### Table: minimum direct gaps of crystals of three elements

For 10 crystals of three elements, we calculated the minimum direct gaps with HSE06+D3(BJ)-ATM, using the unnamed code. The results are collected in the following table. The crystal structures had been relaxed with PBE before these calculations. Keep in mind that the mean atomic mass comes from the chemical formula, not from the calculations.

\begin{tabular}{lrrr}
\hline
crystal & structure & mean atomic mass (u) & minimum direct gap (eV) \\
\hline
HfTi3O8 & C2/m & 38 & 3.4 \\
In2WO6 & P4\_2/mnm & 57 & 2.9 \\
Hf3TiO8 & I-42m & 59 & 5.2 \\
Y6AlN7 & C2/m & 47 & 1.8 \\
TaAgO3 & C2/c & 67 & 3.7 \\
Ca2Sc2O5 & Ima2 & 28 & 5.1 \\
Hf3SnO8 & I-42m & 65 & 5.4 \\
KAlF4 & I-4m2 & 24 & 8.6 \\
Zr3TiO8 & Amm2 & 37 & 4.5 \\
VAgO3 & C2/c & 41 & 3.4 \\
\hline
\end{tabular}

The largest minimum direct gap in the table belongs to KAlF4, with 8.6 eV, and the smallest to Y6AlN7, with 1.8 eV. Knowing the minimum direct gap of a crystal here does not tell you much about its mean atomic mass. Hf3TiO8 and Ca2Sc2O5 have nearly the same minimum direct gap (5.2 eV and 5.1 eV), but clearly different values of the mean atomic mass: 59 u and 28 u.